Band gap on the k-point mesh and maximum atomic spin moment of crystals that contain chromium

Listed: band gap on the k-point mesh and maximum atomic spin moment of 12 crystals that contain chromium, computed with r2SCAN in VASP. Prior to these calculations, all structures had been relaxed with PBE+U. Zero stands for any gap under 0.1 eV. Mean atomic masses are taken from the formulas, not from the calculations.

```
crystal             mean atomic mass (u)  gap on the k-point mesh (eV)  max. spin moment of an atom (μB)
RbCr3P5O19 (Cm)                     25.0                          0.00                              2.39
KCrOF3 (Pbam)                       27.3                          0.80                              2.09
VCr2O5 (Cmcm)                       29.4                          0.52                              2.86
VMn2CrO6 (P2_1/m)                   30.9                          0.23                              4.44
Mn3Cr3O8 (P-1)                      32.1                          0.57                              4.44
CrCu2F6 (P4_2/mnm)                  32.6                          0.00                              2.90
Sr5VCr2O10 (I4mm)                   41.8                          0.00                              2.60
Cs2KCrF7 (P4/mbm)                   44.5                          0.38                              1.95
Sr3CrInO6 (R-3c)                    47.8                          2.20                              2.85
HfCrO4 (P2_1/c)                     49.1                          0.35                              2.09
Cs2CrAg2O4 (C2/m)                   66.4                          0.00                              2.96
V2CrTl3O6 (C2/m)                    71.9                          0.00                              2.92
```

Averaged over the 3 crystals that contain fluorine, the maximum atomic spin moment is 2.31 μB. Over the remaining crystals it is 3.06 μB. The band gap on the k-point mesh and the maximum atomic spin moment appear unrelated here.